### Computed mean nearest-neighbour distance and band gap for crystals that contain gallium

We calculated the mean nearest-neighbour distance and band gap of 8 crystals that contain gallium with r2SCAN, using the unnamed code, and collected the results in the table below.

```
crystal                  mean nearest-neighbour distance (Å)  band gap (eV)
Ga6PN5 (Cm)                                             1.80           0.80
AlGa2N3 (P6_3mc)                                        1.92           3.00
AlGaInN3 (I4mm)                                         2.00           0.54
GaIn5SbN5 (P3m1)                                        2.16           0.00
GaInB2Sb4 (Cm)                                          2.42           0.00
Ga3In3Sb2As2P2 (Pmn2_1)                                 2.51           0.23
HfGaNi (P-62m)                                          2.55           0.00
AlGaPt (half-Heusler)                                   2.56           0.00
```

The largest mean nearest-neighbour distance belongs to AlGaPt (2.56 Å), the smallest mean nearest-neighbour distance to Ga6PN5 (1.80 Å). As a rule, a larger band gap comes with a smaller mean nearest-neighbour distance here, with some exceptions. Ga3In3Sb2As2P2 and GaIn5SbN5 are an exception. Ga3In3Sb2As2P2 has a larger band gap than GaIn5SbN5 (0.23 eV and 0.00 eV), but a larger mean nearest-neighbour distance (2.51 Å and 2.16 Å).